# A comparison of surface energy and mean nearest-neighbour distance across films with (10-10) faces

Listed below are 7 films with (10-10) faces, each with its surface energy and mean nearest-neighbour distance, all calculated with MACE-MPA-0 as implemented in MACE.

| crystal | crystal structure | film | surface energy (J/m²) | mean nearest-neighbour distance (Å) |
|---|---|---|---|---|
| PdSb(10-10) | NiAs type | 10.6 Å | 0.6 | 2.7242 |
| AgAu(10-10) | R-3m | 5.1 Å | 0.8 | 2.8075 |
| Zr6ZnSb2(10-10) | P-62m | 19.8 Å | 1.3 | 2.8508 |
| NiPdSi(10-10) | P-62m | 21.1 Å | 1.7 | 2.3579 |
| ZrOs2(10-10) | P6_3/mmc | 4.5 Å | 2.5 | 2.6258 |
| Tc(10-10) | hcp | 11.8 Å | 2.7 | 2.6690 |
| Ti3CN2(10-10) | P-3m1 | 5.2 Å | 3.2 | 1.9515 |

The surface energy is highest for Ti3CN2(10-10), at 3.2 J/m², and lowest for PdSb(10-10), at 0.6 J/m². The table shows a broad inverse tendency: where the surface energy is higher, the mean nearest-neighbour distance is usually smaller. Zr6ZnSb2(10-10) departs from this tendency. Its surface energy is higher than that of PdSb(10-10) (1.3 J/m² against 0.6 J/m²), yet its mean nearest-neighbour distance is larger (2.8508 Å against 2.7242 Å).